Survey of crystals that contain vanadium: volume per atom, formation energy and density

The table lists the volume per atom, formation energy and density of 9 crystals that contain vanadium, all calculated with r2SCAN+rVV10 in the unnamed plane-wave code.

```
crystal,volume per atom (Å³),formation energy (eV/atom),density (g/cm³)
VSiGe (F222),13.40,-0.2635,6.267
V3Ga3As8 (P-6),23.24,0.0251,4.907
V2AlN (P6_3/mmc),11.41,-0.9235,5.200
V3Ga3P8 (P-6),20.26,-0.0820,3.570
TiV2WO10 (Pmn2_1),15.36,-2.4994,3.811
V3Ga3N8 (P-6),12.81,-0.6652,4.388
V2RuWO10 (Pmn2_1),15.27,-1.9481,4.247
BiVO4 (P4/nbm),12.46,-2.1191,7.193
HfVSn2O8 (Immm),11.59,-2.5545,7.104
```

The largest volume per atom belongs to V3Ga3As8 (23.24 Å³), the smallest volume per atom to V2AlN (11.41 Å³). Crystals with a higher density mostly have a smaller volume per atom. V3Ga3As8 and TiV2WO10 go against the tendency. With 4.907 g/cm³ against 3.811 g/cm³, the density of V3Ga3As8 is higher, while its volume per atom, 23.24 Å³, is larger than that of TiV2WO10, 15.36 Å³. Although V3Ga3As8 has the larger volume per atom, it is the denser of the two. Its heavier atoms, averaging 69 u against 35 u for TiV2WO10, are the reason.